## Gap between filled and empty levels and maximum atomic spin moment for a set of point defects in crystals that contain tantalum

The table below lists gap between filled and empty levels and maximum atomic spin moment for 7 point defects in crystals that contain tantalum. All values were calculated with PBE0@PBE in GPAW. The geometries used here come from earlier relaxations with PBEsol.

```
crystal   crystal structure                               defect  gap between filled and empty levels (eV)  max. spin moment of an atom (μB)
TaAlO4                 P2/c           Mo-doped, cell of 24 atoms                                      2.56                              0.77
NaTaGeO5               C2/c         Ta vacancy, cell of 31 atoms                                      2.43                              0.69
LiTaO3                  R3c  Ta-on-Li antisite, cell of 40 atoms                                      1.55                              0.68
YTaO4                  P2/c            W-doped, cell of 24 atoms                                      2.26                              0.66
LaYTa2O8                 P2            W-doped, cell of 24 atoms                                      2.29                              0.65
LiTaGeO5               C2/c         Ta vacancy, cell of 31 atoms                                      1.23                              0.54
Ta2O5                  C2/m                                 5% P                                      2.20                              0.29
```

The gap between filled and empty levels is largest for Mo-doped TaAlO4 (2.56 eV) and smallest for the Ta vacancy in LiTaGeO5 (1.23 eV). The gap between filled and empty levels and the maximum atomic spin moment broadly rise together: where the gap between filled and empty levels is larger, the maximum atomic spin moment is mostly larger. The trend does not hold for W-doped LaYTa2O8 and the Ta-on-Li antisite in LiTaO3. Although W-doped LaYTa2O8 has the larger gap between filled and empty levels (2.29 eV versus 1.55 eV), its maximum atomic spin moment of 0.65 μB is smaller than the 0.68 μB of the Ta-on-Li antisite in LiTaO3.